**Crystals of space group P4_2/mnm and their calculated volume per atom, density of states near the Fermi level and band gap**

I ran PBEsol calculations in VASP for 8 crystals of space group P4_2/mnm, and the table gives the resulting volume per atom, density of states near the Fermi level and band gap.

| crystal | volume per atom (Å³) | DOS within 0.2 eV of the Fermi level (states/eV per atom) | band gap (eV) |
|---|---|---|---|
| NiO | 10.81 | 1.097 | 0.00 |
| PdF2 | 13.36 | 0.766 | 0.00 |
| RuO2 | 10.29 | 0.583 | 0.00 |
| PtO2 | 10.90 | 0.513 | 0.00 |
| NbO2 | 11.64 | 0.496 | 0.00 |
| TaO2 | 11.68 | 0.406 | 0.00 |
| BiO2 | 15.36 | 0.379 | 0.00 |
| MnO2 | 9.04 | 0.245 | 0.00 |

MnO2 shows the smallest volume per atom (9.04 Å³), and BiO2 the largest (15.36 Å³). I see no clear relation between the volume per atom and the density of states near the Fermi level in this table. For NiO the volume per atom is 10.81 Å³, and for PtO2 it is 10.90 Å³, so the two are close. Their densities of states near the Fermi level, however, are 1.097 states/eV per atom and 0.513 states/eV per atom.